Calculated band gaps of crystals that contain magnesium

This table contains 7 crystals that contain magnesium. Their band gaps were computed in ABINIT with PBE+D3. The crystal structures had been relaxed with PBEsol before these calculations were made. The mean atomic mass is included for reference and follows from the formula rather than from the calculations.

| crystal | mean atomic mass (u) | band gap (eV) |
|---|---|---|
| BaMg2Sb2 (P-3m1) | 85.9 | 0.879 |
| MgSnCS (R3m) | 46.8 | 0.000 |
| MgZn2CdO4 (P3m1) | 41.4 | 0.534 |
| MgZnO2 (P3m1) | 30.4 | 1.878 |
| MgS2 (R-3m) | 29.5 | 0.994 |
| Mg5CdO6 (C2/m) | 27.5 | 2.993 |
| MgO (rock salt) | 20.2 | 4.784 |

A tendency is seen for the mean atomic mass to fall as the band gap rises: a larger band gap mostly goes with a lower mean atomic mass. An exception is found in BaMg2Sb2 and MgSnCS: the band gap of BaMg2Sb2 is larger (0.879 eV against 0.000 eV), yet its mean atomic mass is higher (85.9 u against 46.8 u). Of all entries, MgO has the largest band gap, at 4.784 eV, while MgSnCS has the smallest, at 0.000 eV.

Calculated with PBE+D3, band gaps usually come out smaller than measured ones.